For 8 crystals of space group Fddd I have put together the effective hole mass, band gap, mean nearest-neighbour distance and density below. None of these numbers are measured. They come from PBEsol calculations run in VASP.

| crystal | hole mass (mₑ) | band gap (eV) | mean nearest-neighbour distance (Å) | density (g/cm³) |
|---|---|---|---|---|
| K2VAgTe4 | 0.753 | 0.559 | 2.796 | 4.723 |
| Na2Pd3Se4 | 0.917 | 0.391 | 2.593 | 5.723 |
| Ag2SO4 | 1.169 | 1.075 | 1.719 | 5.489 |
| CO2 | 1.206 | 5.373 | 1.373 | 2.995 |
| Rb2LiVS4 | 1.884 | 1.534 | 2.483 | 2.741 |
| LiMnO2 | 2.235 | 0.864 | 1.938 | 4.328 |
| GeO2 | 2.422 | 3.311 | 1.731 | 3.500 |
| MgMn2O4 | 3.625 | 0.860 | 1.913 | 4.383 |

The band gap is largest for CO2 (5.373 eV) and smallest for Na2Pd3Se4 (0.391 eV). As a rough guide, the crystals whose density is higher are mostly the ones whose band gap is smaller. The tendency does not hold for Ag2SO4 and MgMn2O4. Although Ag2SO4 has a higher density (5.489 g/cm³ against 4.383 g/cm³), its band gap (1.075 eV) is larger than that of MgMn2O4 (0.860 eV). If you separate out the 5 crystals that contain oxygen, their mean band gap is 2.297 eV, compared with 0.828 eV for the rest. Band gaps calculated with PBEsol are usually smaller than measured ones.